**Density, Fermi velocity and mean nearest-neighbour distance in crystals of two elements, calculated values**

Calculated data: density, Fermi velocity and mean nearest-neighbour distance of 8 crystals of two elements. Method: mBEEF. Program: VASP. The mean atomic mass is not a calculated result. It follows from the formula.

```
crystal  structure  density (g/cm³)  mean Fermi velocity (×10⁵ m/s)  mean atomic mass (u)  mean nearest-neighbour distance (Å)
Al3W        I4/mmm            7.467                            3.83                 66.20                                 2.68
ZnSe     rock salt            6.225                            3.96                 72.18                                 2.68
TiMo3         Immm            9.055                            5.17                 83.93                                 2.68
VRe      CsCl type           14.538                            5.22                118.58                                 2.60
TiW3         Fm-3m           16.216                            6.04                149.85                                 2.71
Mo2C     CdI2 type            9.183                            6.65                 67.97                                 2.10
NiSi2     fluorite            4.952                            6.74                 38.29                                 2.32
NbMo          Cmmm            9.621                            8.07                 94.43                                 2.76
```

NbMo has the highest Fermi velocity in the table, 8.07 ×10⁵ m/s. Al3W has the lowest Fermi velocity, 3.83 ×10⁵ m/s. In this table, Fermi velocity and density show no clear relation. Similar Fermi velocity does not mean similar density here. TiMo3 and VRe have 5.17 ×10⁵ m/s and 5.22 ×10⁵ m/s, but 9.055 g/cm³ and 14.538 g/cm³. Crystals that contain molybdenum number 3. On average their Fermi velocity is 6.63 ×10⁵ m/s. For the remaining crystals it is 5.16 ×10⁵ m/s.